**Point defects in crystals that contain zinc: maximum atomic spin moment and maximum gap near the Fermi level**

Here are 11 point defects in crystals that contain zinc with their maximum atomic spin moment and maximum gap near the Fermi level, all calculated with r2SCAN+rVV10 in the unnamed code. The geometries are those relaxed with r2SCAN, a separate step with another method.

```
crystal      crystal structure                                       defect  max. spin moment of an atom (μB)  max. gap near the Fermi level (eV)
ZnF2                      Pbcn                  F vacancy, cell of 23 atoms                              0.06                               2.740
ZnGa2S4                    I-4   Ga vacancy (site 2 of 2), cell of 34 atoms                              0.37                               2.354
ZnWO4                     P2/c                    N-doped, cell of 24 atoms                              0.56                               1.826
ZnAl3GaCdO8                R3m             F interstitial, cell of 29 atoms                              0.59                               1.801
Mg2ZnO3                   P2/m                   Au-doped, cell of 48 atoms                              0.45                               1.132
Zn2CdHgS4                 P3m1                   Mn-doped, cell of 32 atoms                              4.21                               1.111
ZnTe               zinc blende                   Ru-doped, cell of 32 atoms                              1.47                               0.701
Cu2ZnSnS4               Pmn2_1                   Cl-doped, cell of 32 atoms                              0.16                               0.659
ZnSe               zinc blende  middle pair of Fe dopants, cell of 54 atoms                              3.44                               0.631
ZnCdTe2                     Cm                   Sb-doped, cell of 32 atoms                              0.32                               0.594
ZnCu2GeS4                I-42m                                     3.12% Cl                              0.20                               0.336
```

The maximum gap near the Fermi level ranges from 0.336 eV for ZnCu2GeS4 with 3.12% Cl up to 2.740 eV for the F vacancy in ZnF2. I see no clear relation between the maximum atomic spin moment and the maximum gap near the Fermi level in this table.